### Band gap and maximum atomic spin moment across crystals of space group R-3

This table covers 6 crystals of space group R-3. It shows band gap and maximum atomic spin moment. These were computed with PBE, using CP2K. The atomic positions and cells were first relaxed with r2SCAN. The mean atomic mass is not a calculated result. It follows from the formula.

```
crystal    band gap (eV)  max. spin moment of an atom (μB)  mean atomic mass (u)
La2FeBiO6          0.187                             4.123                  63.9
La2ScFeO6          0.670                             4.163                  47.5
MnSnO3             0.294                             4.818                  44.3
ZrMnO3             2.295                             4.794                  38.8
MnGeO3             1.275                             4.796                  35.1
TiMnO3             1.509                             4.664                  30.2
```

Sort the crystals by band gap. The mean atomic mass then mostly falls along the list. So a larger band gap tends to go with a lower mean atomic mass. La2ScFeO6 and MnSnO3 are one exception. The band gap of La2ScFeO6 is larger (0.670 eV against 0.294 eV). But its mean atomic mass is higher (47.5 u against 44.3 u). ZrMnO3 has the largest band gap, at 2.295 eV. La2FeBiO6 has the smallest, at 0.187 eV.